**Density, maximum zone-centre phonon frequency without LO shift and mean nearest-neighbour distance of crystals of four elements**

None of the values below were measured. The density, maximum zone-centre phonon frequency without LO shift and mean nearest-neighbour distance of these 13 crystals of four elements were calculated with MACE-MPA-0 in MACE.

```
crystal              density (g/cm³)  max. phonon at Γ, no LO shift (cm⁻¹)  mean nearest-neighbour distance (Å)
HfWCN (R3m)                     14.6                                 554.5                                 2.20
TaIr2MoSi2 (Pmn2_1)             13.8                                 374.9                                 2.45
ZrSnPb2O6 (Cm)                   8.1                                 697.7                                 2.12
BaSrHf2O6 (Cmmm)                 7.8                                 760.1                                 2.23
HfZnTl2S4 (C2/m)                 6.8                                 301.6                                 2.63
BaSr2Ru3O9 (P4/mmm)              6.5                                 609.9                                 2.16
PbSb2As2O9 (I4/mmm)              5.9                                 782.9                                 2.01
ZnCdSnO3 (Pmm2)                  5.3                                 555.2                                 2.05
AgSnBO4 (I-4)                    5.1                                 795.4                                 1.69
ZrZnAgC2 (I-4m2)                 5.0                                 475.7                                 2.13
K6TaNbSe16 (C2)                  3.9                                 262.6                                 2.63
Al2Cu2SeS3 (C2)                  3.8                                 405.6                                 2.31
Na2Li2TeO (R-3m)                 2.7                                 424.4                                 2.49
```

Where the maximum zone-centre phonon frequency without LO shift is higher, the mean nearest-neighbour distance is mostly smaller. Not every pair fits. With a maximum zone-centre phonon frequency without LO shift of 760.1 cm⁻¹, BaSrHf2O6 is ahead of ZnCdSnO3 at 555.2 cm⁻¹, but its mean nearest-neighbour distance of 2.23 Å is larger than the 2.05 Å of ZnCdSnO3.